Here are 15 crystals of space group P4_2nm with their band gap on the k-point mesh and net spin moment per atom. The values were calculated with r2SCAN, using VASP 6.6.1. For the crystal structures, a relaxation with another method, PBE+U, was done first. Zero stands for any gap under 0.1 eV. The mean atomic mass column did not need any calculation, since it comes straight from the chemical formula.

```
crystal   gap on the k-point mesh (eV)  mean atomic mass (u)  net moment per atom (μB)
NaCoPtF6                          0.55                  43.4                      0.22
CoAgRhF6                          0.00                  42.6                      0.33
NbVInO6                           0.61                  39.4                      0.11
FeCuPdF6                          0.00                  37.8                      0.38
Fe2AgF6                           0.00                  37.1                      0.07
CrFeAgF6                          0.60                  36.6                      0.78
CrCoSbO6                          0.00                  36.5                      0.22
NaMnAgF6                          1.20                  33.3                      0.33
NaFePdF6                          2.03                  33.2                      0.33
MnNiCuF6                          0.14                  32.4                      0.00
CrCoCuF6                          0.29                  32.1                      0.00
LiMnPdF6                          0.21                  31.4                      0.44
NaVZnF6                           1.11                  28.1                      0.22
NaVMnF6                           1.07                  27.0                      0.78
LiNi2F6                           0.00                  26.5                      0.56
```

The 3 crystals that contain copper have a mean net spin moment per atom of 0.13 μB, the others one of 0.37 μB. Knowing the net spin moment per atom of a crystal here tells you little about its mean atomic mass.